This entry collects density, minimum direct gap and volume per atom of 10 crystals that contain tellurium. We calculated everything with HSE06+D3, using VASP 6.6.1. Mean atomic mass comes straight from the formula, not from the calculations.

| crystal | structure | density (g/cm³) | minimum direct gap (eV) | mean atomic mass (u) | volume per atom (Å³) |
|---|---|---|---|---|---|
| TeH27C17 | P-1 | 1.532 | 2.981 | 8 | 8.6 |
| Te2C | P4_2/mnm | 3.666 | 2.354 | 89 | 40.3 |
| Al2TeSe | P-6m2 | 3.805 | 2.119 | 65 | 28.4 |
| Mg2Ga2Te2S3 | P-3m1 | 4.167 | 2.917 | 60 | 23.9 |
| SiTe2 | P2_1/c | 4.521 | 2.038 | 94 | 34.7 |
| ScSiTe3 | P-31m | 4.899 | 1.668 | 91 | 30.9 |
| GaTe | R-3m | 5.290 | 1.254 | 99 | 31.0 |
| As2Te2S | R-3m | 5.807 | 1.059 | 87 | 25.0 |
| As2Te2Se | R-3m | 6.191 | 0.858 | 97 | 26.0 |
| Ga2Bi2Te3S3 | Pm | 6.400 | 0.738 | 104 | 26.9 |

Density and minimum direct gap tend to move in opposite directions here: where the density is higher, the minimum direct gap is mostly smaller. Mg2Ga2Te2S3 and Te2C don't fit this. The density of Mg2Ga2Te2S3 is higher (4.167 g/cm³ vs. 3.666 g/cm³), but its minimum direct gap of 2.917 eV is larger than the 2.354 eV of Te2C. Ga2Bi2Te3S3 comes out with the highest density, 6.400 g/cm³. The lowest density belongs to TeH27C17, at 1.532 g/cm³.